Each row gives the calculated surface energy and work function of one of 7 films with (001) faces (PBEsol, GPAW).

\begin{tabular}{lrrrr}
\hline
crystal & crystal structure & film & surface energy (J/m²) & work function (eV) \\
\hline
Co(001) & Fd-3m & 7.5 Å & 2.818 & 4.529 \\
Pt2Mo(001) & Immm & 8.3 Å & 2.668 & 5.520 \\
Pt4Ru(001) & Immm & 20.7 Å & 2.099 & 5.040 \\
Al3Ag(001) & C2/m & 14.4 Å & 1.046 & 4.173 \\
CoPtSi2(001) & P2\_1 & 4.7 Å & 1.020 & 4.973 \\
SrSi2(001) & P4\_132 & 6.5 Å & 0.940 & 3.444 \\
In2Ni3Bi2(001) & C2/m & 15.4 Å & 0.713 & 3.983 \\
\hline
\end{tabular}

At the extremes of work function stand Pt2Mo(001) with 5.520 eV and SrSi2(001) with 3.444 eV. Broadly, work function and surface energy rise together, so a larger work function usually means a higher surface energy. Pt4Ru(001) goes against this: its work function is larger than that of Co(001) (5.040 eV against 4.529 eV), yet its surface energy is lower (2.099 J/m² against 2.818 J/m²).